This table summarizes volumes per atom of 16 crystals that contain bromine, as computed at the SevenNet-l3i5 level with SevenNet. Mean atomic mass is derived from composition, not from the calculations.

```
crystal              structure  mean atomic mass (u)  volume per atom (Å³)
NaBrF6                     R-3                    27                14.052
ZnBe2Br6                  C222                    63                35.578
LiBr                 rock salt                    43                20.980
PbBrCl                  P4/nmm                   108                31.902
Mg4CBr4                 I4/mmm                    48                20.352
Cs2SnPbBr6              P4/mmm                   107                42.235
Cs3BiSbBr9                P3m1                   103                41.782
Na5Br4Cl                I4/mmm                    47                26.702
CsBr                 CsCl type                   106                42.437
CaBrCl                    Cmmm                    52                31.883
K2WBr5Cl                  I4mm                    77                32.752
Cs2AuPBr6               P4/mmm                    97                32.887
CsMgBr3               P6_3/mmc                    79                35.191
NaBiBr2F2                 P4mm                    72                19.780
Cs2Sn2Br3Cl3              P4mm                    85                38.278
LiPbBr3       cubic perovskite                    91                41.865
```

Volumes per atom range from 14.052 Å³ for NaBrF6 to 42.437 Å³ for CsBr. Crystals with a higher mean atomic mass tend to have a larger volume per atom as well. For PbBrCl and Cs2Sn2Br3Cl3, the trend is reversed: 108 u against 85 u in mean atomic mass, but 31.902 Å³ against 38.278 Å³ in volume per atom, so the volume per atom of PbBrCl is smaller. A mean volume per atom of 20.178 Å³ is found for the 3 crystals that contain sodium. The remaining crystals average 34.471 Å³.

These results do not establish that every crystal listed can be made, and some are known only from calculations.